## Maximum atomic spin moment and density of states near the Fermi level of crystals that contain arsenic

The table lists the maximum atomic spin moment and density of states near the Fermi level of 6 crystals that contain arsenic, calculated with LDA in Quantum ESPRESSO. The mean atomic mass in the table follows from the formula rather than from the calculations.

```
crystal   structure  mean atomic mass (u)  max. spin moment of an atom (μB)  DOS within 0.2 eV of the Fermi level (states/eV per atom)
Fe4As         Pm-3m                    60                               3.0                                                        1.2
CrCoAs       P4/nmm                    62                               1.7                                                        1.0
MnAs      NiAs type                    65                               2.0                                                        0.9
MnAs           Pnma                    65                               1.5                                                        0.5
FeAs      NiAs type                    65                               0.7                                                        1.0
LiLaVAs2       Pmmm                    69                               1.4                                                        0.7
```

As a rule, the mean atomic mass is lower where the density of states near the Fermi level is higher. The tendency does not hold for LiLaVAs2 and MnAs (Pnma). Although LiLaVAs2 has a higher density of states near the Fermi level (0.7 states/eV per atom against 0.5 states/eV per atom), its mean atomic mass is higher than that of MnAs (Pnma) (69 u against 65 u).